# Calculated mean nearest-neighbour distance, density and band gap of crystals of three elements

The table lists the mean nearest-neighbour distance, density and band gap of 10 crystals of three elements, as calculated with TPSS in VASP. The mean atomic mass is not a calculated result. It follows directly from the chemical formula.

```
crystal    structure  mean nearest-neighbour distance (Å)  mean atomic mass (u)  density (g/cm³)  band gap (eV)
Al4Pt3Rh          R3                                2.566                 99.51            11.42           0.00
CoPt3Si4      P2_1/m                                2.368                 94.56            11.12           0.00
Hf4Co7Ge6      Im-3m                                2.489                 91.90            11.08           0.00
Ti3Ru2Os       P-3m1                                2.657                 89.33            10.25           0.00
In2Ni3Se2       R-3m                                2.427                 80.52             7.88           0.00
SnPbSe2       P4/mmm                                3.059                120.96             7.01           0.00
In2SbN         P-4m2                                2.400                 91.35             6.23           0.00
Ga5InN6           Pm                                1.970                 45.62             6.16           0.86
MgCd4Se5         R3m                                2.653                 86.88             4.95           0.95
Mg2AsBr        P-6m2                                2.721                 50.86             3.21           0.75
```

Where the density is higher, the band gap is usually smaller. One exception is given by Ga5InN6 and Mg2AsBr, with values of density of 6.16 g/cm³ and 3.21 g/cm³ and values of band gap of 0.86 eV and 0.75 eV. Here the crystal with the higher density, Ga5InN6, has the larger band gap. The crystals In2SbN and Ga5InN6 have nearly the same density (6.23 g/cm³ and 6.16 g/cm³) but clearly different values of band gap (0.00 eV and 0.86 eV). Of the listed crystals, Al4Pt3Rh has the highest density, at 11.42 g/cm³, and Mg2AsBr the lowest, at 3.21 g/cm³.